## Computed volume per atom and density for crystals that contain cadmium

We calculated the volume per atom and density of 16 crystals that contain cadmium with r2SCAN, using VASP 6.6.1, and the results are given below.

| crystal | structure | volume per atom (Å³) | density (g/cm³) |
|---|---|---|---|
| Zn9Cd | Amm2 | 14.96 | 7.778 |
| CdZnS2 | P6_3mc | 22.39 | 4.485 |
| K3Mg2CdF9 | P-3m1 | 13.84 | 3.595 |
| CdZnS2 | F-43m | 22.41 | 4.481 |
| Cd3Bi2 | Pn-3m | 33.53 | 7.481 |
| CdCuSe2 | R3m | 24.19 | 5.730 |
| MgCd3O4 | P-4m2 | 15.19 | 5.814 |
| ZnCd2Hg3Te6 | P3m1 | 34.27 | 6.693 |
| CsKY2Cd2N4 | I-42m | 23.77 | 4.405 |
| CdGeP2 | P-4m2 | 22.50 | 4.557 |
| Li2Ta2CdO7 | I4/mmm | 11.65 | 7.130 |
| Cd4TeSeS2 | I-4m2 | 23.08 | 6.477 |
| CdSnTeSe | P4/mmm | 27.61 | 6.582 |
| Cd4Sb2Se | P-6m2 | 34.00 | 5.387 |
| Cd3HgTe2S2 | P3m1 | 30.26 | 5.880 |
| ZnCdSe2 | P3m1 | 25.78 | 5.406 |

No clear relation between volume per atom and density showed up in this table. We took density as mean atomic mass over volume per atom, in u/Å³, and converted to g/cm³ with a factor of 1.6605. The volume per atom of Cd3Bi2 (33.53 Å³) was close to that of Cd4Sb2Se (34.00 Å³), yet their density differed clearly, 7.481 g/cm³ against 5.387 g/cm³.

Calculations of this kind do not tell whether every crystal here can be made. Some of them exist only on paper.